**Volume per atom and formation energy for crystals that contain tin**

Listed here are 17 crystals that contain tin with their volume per atom and formation energy. All values were calculated with PBE+D3(BJ) in VASP.

```
crystal,volume per atom (Å³),formation energy (eV/atom)
Sn5Se2S8 (P-3m1),23.103,-0.489
HfSn3Se3S5 (Pm),23.632,-0.715
CuSn5O6 (Pmm2),17.200,-1.186
ZnSn2O3 (P4/nmm),17.097,-1.249
Hf2SnS6 (P-3m1),21.863,-1.307
HfSnTe4 (P2/m),30.569,-0.431
CuAu3Sn2Sb2 (P2/m),22.007,-0.090
TiNbSnS6 (P3m1),19.635,-0.986
TiSn3Se8 (C2/m),24.286,-0.517
Mo3SnSe8 (Imm2),21.208,-0.408
Hf2Sn2Te5S3 (Pm),28.338,-0.641
CdSnSbP (R3m),29.669,0.004
ZnSn3O4 (P4mm),17.188,-1.265
ZnSnS3 (R3c),20.004,-0.530
TiSn3SeS7 (P3m1),22.027,-0.694
MgSnO2 (Imma),16.353,-1.833
TiSn2SeS5 (P3m1),21.616,-0.755
```

There is a tendency for the volume per atom to be larger where the formation energy is higher. One case against the tendency: Mo3SnSe8, with a higher formation energy than HfSn3Se3S5 (-0.408 eV/atom against -0.715 eV/atom), has a volume per atom of 21.208 Å³, which is smaller than the 23.632 Å³ of HfSn3Se3S5. Among these crystals, the largest volume per atom belongs to HfSnTe4, at 30.569 Å³, and the smallest to MgSnO2, at 16.353 Å³.